### Films with (111) faces: ionisation energy and band gap

Each row is one of 8 films with (111) faces. The columns give the ionisation energy and band gap. These are calculated values (PBEsol, CP2K).

```
crystal        crystal structure             film  ionisation energy (eV)  band gap (eV)
SrF2(111)               fluorite           13.3 Å                   7.723            6.5
BaCl2(111)              fluorite           16.7 Å                   7.154            5.2
CaCl2(111)              fluorite            3.8 Å                   7.477            4.9
Si(111)                  diamond  6.3 Å, H-capped                   4.886            1.5
Rb2PdCl6(111)              Fm-3m            5.7 Å                   6.659            1.5
Ge(111)                  diamond  6.6 Å, H-capped                   4.639            0.7
Ca2Si(111)          antifluorite           16.6 Å                   2.766            0.6
Cu2O(111)                  Pn-3m            9.8 Å                   5.028            0.5
```

Compare the band gap and ionisation energy columns. Mostly, where the band gap is larger, the ionisation energy is higher too. Compare Ge(111) (band gap 0.7 eV, ionisation energy 4.639 eV) with Cu2O(111) (band gap 0.5 eV, ionisation energy 5.028 eV). Ge(111) has the larger band gap, yet the lower ionisation energy. SrF2(111) has the highest ionisation energy in the table, with 7.723 eV. Ca2Si(111) has the lowest ionisation energy, with 2.766 eV.